Mean nearest-neighbour distance and band gap of crystals that contain gallium

Here are calculated values for 11 crystals that contain gallium, covering mean nearest-neighbour distance and band gap, obtained with r2SCAN using the unnamed plane-wave code.

\begin{tabular}{lrr}
\hline
crystal & mean nearest-neighbour distance (Å) & band gap (eV) \\
\hline
AgGaS2 (Amm2) & 2.4366 & 0.0 \\
Sc2AlGaN4 (Cm) & 2.1073 & 1.4 \\
Ga2InP3 (C222) & 2.4009 & 1.6 \\
Ga2CdO4 (spinel) & 2.0276 & 2.4 \\
La2Ga5In5Pt (I-4m2) & 2.7755 & 0.0 \\
GaIn4Sb5 (I-4m2) & 2.7923 & 0.0 \\
Sc4Ga3N7 (C2/m) & 2.0986 & 1.0 \\
Ga2Co3Ge2 (Immm) & 2.3801 & 0.0 \\
Sc3GaN4 (Fmmm) & 2.1923 & 0.9 \\
GaGe3 (Fm-3m) & 2.8846 & 0.0 \\
GaIn2N3 (I-4m2) & 2.0665 & 0.3 \\
\hline
\end{tabular}

As a rough rule in this table, the mean nearest-neighbour distance is smaller for crystals whose band gap is larger, although not every pair follows it. This does not hold for Ga2InP3 and GaIn2N3: the band gap of Ga2InP3 is larger (1.6 eV compared with 0.3 eV), but its mean nearest-neighbour distance is larger, 2.4009 Å against 2.0665 Å. Looking at the mean nearest-neighbour distance, the extremes are GaGe3 at 2.8846 Å and Ga2CdO4 at 2.0276 Å.